The table below lists the minimum direct gap and ionisation energy of 15 films that contain antimony, which I calculated with PBEsol in VASP 6.6.1.

```
crystal           crystal structure                     film  minimum direct gap (eV)  ionisation energy (eV)
Rb3Sb(0001)                P6_3/mmc                   22.3 Å                    0.393                    2.12
NaSbTe2(11-20)                 R-3m                   10.9 Å                    0.534                    4.55
GaSb(11-20)                wurtzite                   12.9 Å                    0.870                    4.62
Be5Sn5Sb4P6(110)                  –  10 Å, Sb at the surface                    0.581                    4.64
GaInSb2(11-20)                 P3m1                    8.9 Å                    1.123                    4.78
GaIn2SbAs2(010)                  Cm                    6.4 Å                    0.667                    4.79
GaInSbAs(11-20)                 R3m                    6.5 Å                    0.469                    4.80
Sb2Te2Se(010)                  C2/m                    4.2 Å                    1.213                    4.80
InBSbN(11-20)                   R3m                    3.6 Å                    1.329                    4.82
Ga4SbAsP2(11-20)                R3m                    6.0 Å                    0.289                    5.08
Al6SbAs3P2(010)                  Cm                   12.1 Å                    1.113                    5.13
Al5Sb3As2(11-20)                  –  11 Å, As at the surface                    1.305                    5.23
Al5SbAs3P(010)                   Cm                    4.1 Å                    1.800                    5.62
SbPO4(010)                   P2_1/m                   14.6 Å                    3.764                    6.84
ZnSb2O6(001)               P4_2/mnm                    4.7 Å                    1.353                    7.09
```

There was a general tendency for a larger minimum direct gap to go with a higher ionisation energy. This did not hold for GaSb(11-20) compared with Ga4SbAsP2(11-20). With a larger minimum direct gap of 0.870 eV against 0.289 eV, GaSb(11-20) still had a lower ionisation energy, 4.62 eV against 5.08 eV. With almost equal minimum direct gap, 1.329 eV for InBSbN(11-20) and 1.353 eV for ZnSb2O6(001), the two still differed clearly in ionisation energy, 4.82 eV against 7.09 eV. Of all the crystals in the table, SbPO4(010) came out with the largest minimum direct gap, 3.764 eV, while Ga4SbAsP2(11-20) came out with the smallest minimum direct gap, 0.289 eV.